The band gaps of 10 crystals of space group Cmcm that contain oxygen were computed with PBE0@PBE in GPAW 26.7.0. The table collects the results. We took the structures from earlier relaxations with r2SCAN. The mean atomic mass needs no calculation. It follows from the formula.

| crystal | mean atomic mass (u) | band gap (eV) |
|---|---|---|
| MgSO4 | 20.1 | 8.7 |
| ZrAl2O5 | 28.1 | 7.5 |
| K2SeOF4 | 31.1 | 7.6 |
| K2TeOF4 | 37.2 | 7.3 |
| Ga2O3 | 37.5 | 3.8 |
| Ca3Sn2O7 | 39.1 | 4.9 |
| Sr3Sn2O7 | 51.0 | 4.7 |
| WO3 | 58.0 | 3.6 |
| Ca4BiSbO | 72.4 | 2.3 |
| Sn2Pb3O7 | 80.9 | 4.0 |

In general, a larger band gap goes with a lower mean atomic mass, with some exceptions. Sr3Sn2O7 and Ga2O3 go against this tendency. The band gap of Sr3Sn2O7 is larger (4.7 eV against 3.8 eV), yet its mean atomic mass is higher (51.0 u against 37.5 u). Of all entries, MgSO4 has the largest band gap (8.7 eV). Ca4BiSbO has the smallest (2.3 eV).